Data brief on crystals that contain sulfur: effective electron masses

I ran rev-vdW-DF2 calculations in CP2K on 14 crystals that contain sulfur, and the table below collects their effective electron masses. The crystal structures were relaxed beforehand with PBE+D3(BJ). The column for mean atomic mass is derived from each formula, not computed.

| crystal | mean atomic mass (u) | electron mass (mₑ) |
|---|---|---|
| Pd3P2S8 (P-3m1) | 49 | 1.040 |
| Ga3InS4 (P3m1) | 57 | 0.161 |
| Ga4SeS3 (P-3m1) | 57 | 0.168 |
| NbReMo2S8 (Pm) | 61 | 0.706 |
| GaInS2 (R3m) | 62 | 0.141 |
| ZrHfSnS6 (P3m1) | 65 | 0.522 |
| ZrSeS (P3m1) | 67 | 0.492 |
| GaInSeS (R3m) | 74 | 0.106 |
| W2MoSe2S4 (Cm) | 83 | 0.573 |
| HfPtS4 (P2/m) | 84 | 0.430 |
| WMoSe2S2 (P-6m2) | 84 | 0.493 |
| Sn3Se5S (P3m1) | 87 | 0.267 |
| WSeS (P6_3mc) | 98 | 0.464 |
| W3MoSe6S2 (P3m1) | 99 | 0.525 |

I find no clear link between the effective electron mass and the mean atomic mass for these crystals. Of all entries, Pd3P2S8 shows the largest effective electron mass, 1.040 mₑ. At the other end is GaInSeS, with 0.106 mₑ.